Here we give the minimum optical phonon frequency and mean nearest-neighbour distance for 10 crystals that contain oxygen. These are calculated values, obtained with MACE-MPA-0 in MACE.

\begin{tabular}{lrr}
\hline
crystal & min. optical phonon at Γ (cm⁻¹) & mean nearest-neighbour distance (Å) \\
\hline
AlCuSi2O6 (C2/c) & 26.11 & 1.66 \\
WGeO4 (P4/mmm) & -289.25 & 2.14 \\
KZn4AsO3 (P-6m2) & -34.25 & 2.13 \\
CaZr2PbO6 (Pmm2) & 36.26 & 2.13 \\
Mg2TiSnO6 (P4/mmm) & -213.40 & 2.07 \\
BaTiO3 (cubic perovskite) & -234.06 & 2.18 \\
LiOsSn2O6 (Fm-3m) & -205.06 & 2.10 \\
HfTiV2O8 (P2) & -224.18 & 1.92 \\
SiCO4 (P321) & -328.90 & 1.48 \\
Pr2ZrCoO6 (Fm-3m) & -265.14 & 2.15 \\
\hline
\end{tabular}

We see no consistent pattern linking mean nearest-neighbour distance to minimum optical phonon frequency among these crystals. At the two ends of the minimum optical phonon frequency range stand CaZr2PbO6, at the top with 36.26 cm⁻¹, and SiCO4, at the bottom with −328.90 cm⁻¹. Compare WGeO4 (mean nearest-neighbour distance 2.14 Å, minimum optical phonon frequency −289.25 cm⁻¹) with KZn4AsO3 (mean nearest-neighbour distance 2.13 Å, minimum optical phonon frequency −34.25 cm⁻¹). The mean nearest-neighbour distance nearly agrees, while the minimum optical phonon frequency does not. The phonon frequencies below include negative numbers. These are the usual way of writing imaginary frequencies, and their presence means that this form of the structure is not stable.